Listed below are 13 films that contain gallium together with their surface energy and minimum direct gap. These quantities were computed at the PBEsol level, and Quantum ESPRESSO 7.5 was used for all calculations.

```
crystal,crystal structure,film,surface energy (J/m²),minimum direct gap (eV)
GaAgO2(11-20),P3m1,6.3 Å,0.2,0.9
Ga3SbAs2(010),Cc,7.1 Å,0.5,1.0
Ga2PN(100),Pmn2_1,3.5 Å,0.5,2.7
Sr3GaN3(0001),P6_3/m,10.7 Å,0.6,0.8
Al3GaSb4(11-20),R3m,10.9 Å,0.6,0.8
AlGa2InP4(010),Cm,3.9 Å,0.6,2.0
Ga5P4N(100),Imm2,3.7 Å,0.7,2.2
GaPO4(110),C222_1,9.9 Å,0.8,4.0
VGaS4(110),Cmcm,11.3 Å,0.8,0.7
AlGa2AsP2(010),Imm2,5.9 Å,0.9,0.6
GaAlP2(11-20),R3m,7.7 Å,0.9,1.6
AlGaO3(11-20),R3m,7.7 Å,1.5,2.2
Ga3AlN4(11-20),P3m1,4.7 Å,2.1,1.5
```

Of all entries, GaPO4(110) shows the largest minimum direct gap (4.0 eV) and AlGa2AsP2(010) the smallest (0.6 eV). No clear relation between the surface energy and the minimum direct gap is apparent in this table. The mean minimum direct gap amounts to 2.2 eV for the 6 crystals that contain phosphorus and to 1.1 eV for the others.